## Calculated mean nearest-neighbour distance, density and minimum direct gap of crystals of space group P3m1

In this example we look at 20 crystals of space group P3m1. For each of them the table gives the mean nearest-neighbour distance, density and minimum direct gap, all calculated with r2SCAN+D3(BJ) using GPAW. These results do not tell us whether all of the crystals can really be made. Some of them have so far appeared only in calculations.

| crystal | mean nearest-neighbour distance (Å) | density (g/cm³) | minimum direct gap (eV) |
|---|---|---|---|
| Ca2BrCl3 | 2.768 | 2.6 | 5.938 |
| Al4AsP3 | 2.377 | 2.7 | 2.565 |
| AlGaBP3 | 2.163 | 3.2 | 1.282 |
| Al4Se3S | 2.412 | 3.2 | 2.730 |
| ZnBeS2 | 2.160 | 3.4 | 3.896 |
| SiSeS | 2.371 | 3.9 | 1.801 |
| Zn2BrCl3 | 2.486 | 4.0 | 3.974 |
| ZrSnS4 | 2.564 | 4.1 | 1.972 |
| GaInBP3 | 2.202 | 4.2 | 0.435 |
| Al3Ga5Se8 | 2.450 | 4.5 | 1.798 |
| ZrHfS4 | 2.551 | 4.8 | 1.857 |
| AlGaInAs3 | 2.487 | 5.0 | 0.471 |
| Ga2In2Se3S | 2.519 | 5.1 | 1.080 |
| AlGa3Sb4 | 2.641 | 5.3 | 0.553 |
| Sn4TeSe4S3 | 2.657 | 5.4 | 1.042 |
| GaInTe2 | 2.676 | 5.6 | 0.737 |
| GaIn3Te4 | 2.743 | 5.6 | 0.605 |
| Ga3InN4 | 1.975 | 6.3 | 1.079 |
| Cd2HgSe3 | 2.644 | 6.4 | 0.375 |
| W2TeSe3 | 2.563 | 9.4 | 1.169 |

The density and the minimum direct gap generally move in opposite directions here: where the density is higher, the minimum direct gap is usually smaller. An exception can be found in W2TeSe3 and GaInBP3. With 9.4 g/cm³, W2TeSe3 has a higher density than GaInBP3 with 4.2 g/cm³, yet its minimum direct gap (1.169 eV) is larger than the minimum direct gap of GaInBP3 (0.435 eV). The tendency also fails for Ga3InN4 compared with AlGaInAs3. Here Ga3InN4 is the crystal with the higher density (6.3 g/cm³ versus 5.0 g/cm³), and still its minimum direct gap is larger, since it comes to 1.079 eV, whereas AlGaInAs3 has 0.471 eV. If we separate the crystals that contain gallium from the others, we find a mean minimum direct gap of 0.893 eV for these 9 and 2.484 eV for the remaining ones. Of all the crystals listed, Ca2BrCl3 has the largest minimum direct gap (5.938 eV) and Cd2HgSe3 the smallest (0.375 eV).